The values in the table were obtained from PBEsol+D3(BJ) calculations in GPAW 26.7.0 and cover the minimum direct gap, effective hole mass and effective electron mass of 13 crystals that contain aluminium. All structures used here had first been relaxed with PBEsol. The mean atomic mass was taken from the chemical formula and was not calculated.

```
crystal            mean atomic mass (u)  minimum direct gap (eV)  hole mass (mₑ)  electron mass (mₑ)
AlGaInAs3 (Imm2)                  72.72                     0.47           0.089               0.038
AlGa2SbAs2 (Imm2)                 73.01                     0.43           0.095               0.040
AlGa2As3 (P3m1)                   65.20                     0.66           0.139               0.060
Al3InSbAs3 (Cm)                   67.79                     0.85           0.162               0.101
AlInAsP (Pmm2)                    61.92                     1.05           0.179               0.104
Al2GaAs2P (P3m1)                  50.75                     1.37           0.199               0.328
Al3AsP2 (P3m1)                    36.30                     2.40           0.308               0.309
Al2AsP (Pmn2_1)                   39.96                     1.53           0.366               0.321
AlGaIn2S6 (R3)                    51.87                     1.05           0.633               0.106
AlBiO3 (R3m)                      56.79                     2.82           1.380               0.298
AlCuCl4 (P-42c)                   38.72                     2.75           2.492               0.396
AlGa3O6 (Cm)                      33.21                     2.71           3.189               0.271
Al2GaInO6 (Cm)                    33.45                     2.80           3.200               0.295
```

The minimum direct gap and the effective electron mass mostly rose together: crystals with a larger minimum direct gap generally showed a larger effective electron mass. Al2GaInO6 did not follow this tendency. Its minimum direct gap was larger than that of Al2GaAs2P (2.80 eV against 1.37 eV), yet its effective electron mass was smaller, at 0.295 mₑ against 0.328 mₑ. A mean effective electron mass of 0.129 mₑ was found for the 5 crystals that contain indium, and one of 0.253 mₑ for all others.

These calculations did not show whether all of these crystals can be made, and some of them exist only on paper.